## Substitution energy, distance to the site's neighbours and change in volume per atom of point defects in crystals that contain tellurium

The table lists the substitution energy, distance to the site's neighbours and change in volume per atom of 17 point defects in crystals that contain tellurium, calculated with PBE+D3(BJ) in VASP.

```
crystal      crystal structure                      defect  substitution energy (eV)  mean distance to neighbours (Å)  change in volume (%)
WMoTeSe3                  P3m1   P-doped, cell of 24 atoms                      0.40                             2.40                  −2.1
In4TeSeS2                 P3m1  As-doped, cell of 32 atoms                      0.96                             2.64                  −1.9
Sb2Te3                    R-3m  As-doped, cell of 35 atoms                      0.63                             2.96                  −1.8
WMoTeS3                   P3m1   N-doped, cell of 24 atoms                      1.72                             2.03                  −1.5
GaIn3Te2Se2               P3m1  Al-doped, cell of 32 atoms                     −0.24                             2.53                  −1.0
BiSbTe2Se                  R3m  As-doped, cell of 35 atoms                      1.17                             2.97                  −0.8
BiSbTe3                    R3m  Ge-doped, cell of 35 atoms                      0.32                             3.06                  −0.7
Mo2TeSe2S                 P3m1  Sb-doped, cell of 36 atoms                      0.83                             2.78                  −0.5
Sb2TeSe2                  R-3m  Bi-doped, cell of 35 atoms                      1.08                             3.11                  −0.4
IrTe2                CdI2 type  Sb-doped, cell of 27 atoms                      0.37                             2.67                  −0.2
VWTe2S2                  P-6m2  Br-doped, cell of 24 atoms                     −1.00                             2.52                  −0.1
BiSb2Te3                  P3m1  Cl-doped, cell of 36 atoms                     −0.25                             2.97                  −0.1
BiSbTe2S                   R3m  Pb-doped, cell of 35 atoms                      0.03                             3.06                   0.2
Mo2TeS3                   P3m1  Nb-doped, cell of 24 atoms                     −0.97                             2.45                   0.4
PtTe                      R-3m  Au-doped, cell of 28 atoms                      0.59                             2.72                   0.4
Pt2TeSe2S                 P3m1  As-doped, cell of 24 atoms                      0.10                             2.54                   0.6
ZrTeSe                   P-6m2  As-doped, cell of 24 atoms                      1.40                             2.64                   2.3
```

The distance to the site's neighbours and the substitution energy show no clear relation in this table. Crystals that contain antimony (6 of them) reach a mean distance to the site's neighbours of 3.02 Å, against 2.54 Å for the rest. All defects here are neutral. Their energies assume that atoms are exchanged with the pure elements.